Table of gap between filled and empty levels and maximum atomic spin moment for point defects in crystals that contain oxygen

Using SIESTA 5.4.2 and LDA+U, the gap between filled and empty levels and maximum atomic spin moment were calculated for 10 point defects in crystals that contain oxygen, as listed in the table below. Each crystal structure had first been relaxed with r2SCAN, and these calculations build on that.

```
crystal  crystal structure                                      defect  gap between filled and empty levels (eV)  max. spin moment of an atom (μB)
YVO4              I4_1/amd                  Sn-doped, cell of 36 atoms                                      0.00                              0.14
TiZnO3                 R3c                  In-doped, cell of 40 atoms                                      0.00                              0.15
AgReO4              I4_1/a                Ag vacancy, cell of 23 atoms                                      0.00                              0.19
ZrHf3O8              I-42m                  Cu-doped, cell of 24 atoms                                      0.21                              0.35
BiVO4             I4_1/amd                                       25% W                                      0.00                              0.44
Mg3ZnO4               C2/m                  Au-doped, cell of 32 atoms                                      0.23                              0.46
HfTiO4              Pmc2_1                Hf vacancy, cell of 23 atoms                                      0.41                              0.68
MgO              rock salt                  Ni-doped, cell of 54 atoms                                      3.47                              1.64
NiP2O6                C2/c  Ni vacancy (site 2 of 2), cell of 35 atoms                                      0.11                              1.87
CoCO3                 R-3c                  Cd-doped, cell of 40 atoms                                      1.67                              2.66
```

As a rule, the maximum atomic spin moment and the gap between filled and empty levels go up together here, though not in every case. The Ni vacancy in NiP2O6 and Au-doped Mg3ZnO4 go against this: the Ni vacancy in NiP2O6 has a maximum atomic spin moment of 1.87 μB and Au-doped Mg3ZnO4 one of 0.46 μB, but the gap between filled and empty levels is 0.11 eV for the Ni vacancy in NiP2O6 and 0.23 eV for Au-doped Mg3ZnO4, so that of the Ni vacancy in NiP2O6 is smaller.